Crystals that contain oxygen compared by band gaps

We calculated the band gaps of 10 crystals that contain oxygen with LDA in GPAW 26.7.0, and the results are listed below. All calculations start from crystal structures relaxed with rev-vdW-DF2. Keep in mind that the mean atomic mass column is taken from the formula, not from the calculations.

\begin{tabular}{lrr}
\hline
crystal & mean atomic mass (u) & band gap (eV) \\
\hline
ZnCdSnO3 (P4mm) & 57.4 & 0.0 \\
CdCu2PbO4 (P4mm) & 63.8 & 0.0 \\
ZnSn2O3 (P4mm) & 58.5 & 1.2 \\
ZrZnGe2O5 (P3m1) & 42.4 & 0.4 \\
SnPbO2 (Cmc2\_1) & 89.5 & 1.4 \\
ZnGe2SnO4 (Cm) & 49.2 & 1.1 \\
TaPb2BiO6 (Pmm2) & 90.0 & 1.2 \\
Sn2SO (P-4m2) & 71.4 & 0.0 \\
SiGeO4 (P-4m2) & 27.5 & 2.8 \\
CdO (P4/nmm) & 64.2 & 0.0 \\
\hline
\end{tabular}

The mean atomic mass does not follow the band gap in any obvious way across this set of crystals. On average, the band gap is 0.0 eV for the 3 crystals that contain cadmium and 1.2 eV for the rest.